The table lists density and volume per atom for 16 crystals of three elements, calculated with GFN1-xTB in tblite. Mean atomic mass comes from the formula alone, not from the calculations.

| crystal | density (g/cm³) | volume per atom (Å³) | mean atomic mass (u) |
|---|---|---|---|
| AlB7N8 (P-6m2) | 2.171 | 10.27 | 13 |
| Si8Ge7C (Pm) | 3.580 | 21.60 | 47 |
| Si5Ge4C (I-4m2) | 3.655 | 20.13 | 44 |
| Si7SnC8 (Pm) | 3.712 | 11.50 | 26 |
| Si3Ge2C3 (Cmm2) | 3.866 | 14.26 | 33 |
| Ga4AsP3 (P3m1) | 4.056 | 22.86 | 56 |
| CuAgCl2 (P-4m2) | 4.223 | 23.82 | 61 |
| In3BP4 (P-43m) | 4.447 | 22.37 | 60 |
| Ga3AlAs4 (Pmm2) | 4.754 | 23.40 | 67 |
| Ti7NbS8 (P-6m2) | 4.784 | 14.85 | 43 |
| B3As2N (P3m1) | 4.990 | 10.89 | 33 |
| GaInAs2 (R3m) | 5.503 | 25.23 | 84 |
| TiVC2 (R-3m) | 5.606 | 9.10 | 31 |
| AuB3As3 (Pm) | 5.836 | 18.46 | 65 |
| Co3NiSi4 (R3) | 6.179 | 11.68 | 43 |
| Ti3WC4 (R-3m) | 8.149 | 9.56 | 47 |

The volume per atom ranges from 9.10 Å³ for TiVC2 to 25.23 Å³ for GaInAs2. In most cases a higher mean atomic mass comes with a larger volume per atom. The comparison between Ti3WC4 and Si3Ge2C3 breaks the pattern. The mean atomic mass is 47 u for Ti3WC4 and 33 u for Si3Ge2C3, but the volume per atom of Ti3WC4, 9.56 Å³, is smaller than the 14.26 Å³ found for Si3Ge2C3. Mean volume per atom: 23.83 Å³ for the 3 crystals that contain gallium, 15.27 Å³ for the rest.